This table covers 11 crystals of space group Cmc2_1. Its columns give the band gaps, computed with PBE using Quantum ESPRESSO. One point on the geometry. The structures come from an earlier relaxation with PBEsol. The mean atomic mass needs no calculation of this kind. You can read it off the formula.

| crystal | mean atomic mass (u) | band gap (eV) |
|---|---|---|
| WP2 | 82 | 0.0 |
| Ga2BAs3 | 63 | 0.7 |
| MoP2 | 53 | 0.0 |
| ScTaO4 | 48 | 3.5 |
| Mg3Se2S | 44 | 2.9 |
| Ge2N2O | 38 | 2.8 |
| YAl2N3 | 31 | 2.3 |
| Ti2N2O | 28 | 2.2 |
| K2SiO3 | 26 | 4.0 |
| Na2SiO3 | 20 | 4.0 |
| Li2SiO3 | 15 | 5.3 |

Now compare the mean atomic mass with the band gap. Crystals whose mean atomic mass is higher mostly have a smaller band gap. This is a tendency, not a strict rule. ScTaO4 and Ti2N2O break the pattern. The mean atomic mass of ScTaO4 is higher: 48 u against 28 u. But its band gap is larger: 3.5 eV against 2.2 eV. Group the crystals. The 3 that contain silicon have a mean band gap of 4.4 eV. The remaining ones have a mean of 1.8 eV.